A table of effective electron mass and mean nearest-neighbour distance for crystals that contain copper

This table shows the effective electron mass and mean nearest-neighbour distance of 11 crystals that contain copper. None of the values is measured: all were calculated in VASP with PBEsol.

| crystal | structure | electron mass (mₑ) | mean nearest-neighbour distance (Å) |
|---|---|---|---|
| LiCuO | Cmme | 0.47 | 1.8179 |
| ScAlCu2O4 | P-3m1 | 0.60 | 1.8782 |
| Ta3CuO8 | Pmmn | 1.39 | 1.8816 |
| NaCuO | P4/mmm | 0.54 | 2.0029 |
| KCuO | I4/mmm | 0.54 | 2.1084 |
| Cs3RbCuIrC4 | P3m1 | 0.46 | 2.1989 |
| TiZnCu2Se2S2 | Fmm2 | 1.12 | 2.3017 |
| HfZnCu2S4 | I-4 | 0.57 | 2.3019 |
| Sc2CuAgS4 | P222_1 | 0.90 | 2.3730 |
| LaCuS2 | P2_1/c | 0.47 | 2.4421 |
| Cs6CuAuO2 | P-6m2 | 0.49 | 2.9977 |

The effective electron mass and the mean nearest-neighbour distance seem to vary independently of each other in this table. Among the crystals in the table, Cs6CuAuO2 has the largest mean nearest-neighbour distance (2.9977 Å), and LiCuO has the smallest mean nearest-neighbour distance (1.8179 Å).